Calculated maximum zone-centre phonon frequency without LO shift, volume per atom and estimated Vickers hardness of crystals that contain indium

The table below lists the maximum zone-centre phonon frequency without LO shift, volume per atom and estimated Vickers hardness of 8 crystals that contain indium, calculated with PET-MAD-S 1.6 in UPET 0.3.1.

| crystal | structure | max. phonon at Γ, no LO shift (cm⁻¹) | volume per atom (Å³) | estimated Vickers hardness (GPa) |
|---|---|---|---|---|
| InBP2 | R3m | 718 | 18.2 | 7 |
| AlIn2AsN2 | Imm2 | 661 | 17.3 | 7 |
| Al8GaInP10 | Cm | 463 | 21.0 | 7 |
| InP | wurtzite | 322 | 25.7 | 4 |
| In2AsP | Pca2_1 | 313 | 24.9 | 5 |
| Al2GaIn3Sb3As3 | Cm | 307 | 28.7 | 4 |
| GaInSbAs | P3m1 | 238 | 28.8 | 4 |
| Ga2InSb3 | Imm2 | 213 | 30.8 | 4 |

The largest volume per atom in the table belongs to Ga2InSb3 (30.8 Å³), the smallest to AlIn2AsN2 (17.3 Å³). There is a clear tendency in the table. Crystals whose volume per atom is larger usually have a maximum zone-centre phonon frequency without LO shift that is lower.

One pair that goes against it is InBP2 (volume per atom 18.2 Å³, maximum zone-centre phonon frequency without LO shift 718 cm⁻¹) and AlIn2AsN2 (volume per atom 17.3 Å³, maximum zone-centre phonon frequency without LO shift 661 cm⁻¹). InBP2 has the larger volume per atom, yet its maximum zone-centre phonon frequency without LO shift is higher. Averaged over the 3 crystals that contain antimony, the volume per atom is 29.4 Å³. The remaining crystals average 21.4 Å³.